Computed values of minimum direct gaps for crystals that contain chlorine

The table below lists the minimum direct gaps of 10 crystals that contain chlorine, as calculated with PBEsol0 in VASP 6.6.1. The crystal structures used in these calculations had previously been relaxed with PBEsol. Mean atomic masses are fixed by the chemical formula and therefore require no calculation.

| crystal | structure | minimum direct gap (eV) | mean atomic mass (u) |
|---|---|---|---|
| Cs2PbI3Cl3 | R3m | 1.07 | 106.67 |
| Cs2GeI3Cl3 | R3m | 1.77 | 91.72 |
| Cs2SnI3Cl3 | R3m | 2.36 | 96.84 |
| Cs2HfI3Cl3 | R3m | 4.19 | 103.48 |
| BaLaBiCl8 | C2 | 5.05 | 69.89 |
| Na5BrCl4 | R-3m | 6.14 | 33.67 |
| RbCl | CsCl type | 7.16 | 60.46 |
| CsCl | CsCl type | 7.27 | 84.18 |
| KCl | CsCl type | 7.31 | 37.27 |
| LiAlCl4 | P-42c | 7.90 | 29.29 |

As a rule, those crystals whose mean atomic mass is higher have a minimum direct gap that is smaller. Not every crystal fits. Cs2HfI3Cl3 has a higher mean atomic mass than Cs2GeI3Cl3 (103.48 u against 91.72 u), but a larger minimum direct gap (4.19 eV against 1.77 eV). CsCl and Na5BrCl4 also run against the tendency: the mean atomic mass is higher for CsCl, at 84.18 u compared with 33.67 u, while the minimum direct gap of CsCl, 7.27 eV, is larger than that of Na5BrCl4, 6.14 eV. The minimum direct gap ranges from 1.07 eV for Cs2PbI3Cl3 to 7.90 eV for LiAlCl4.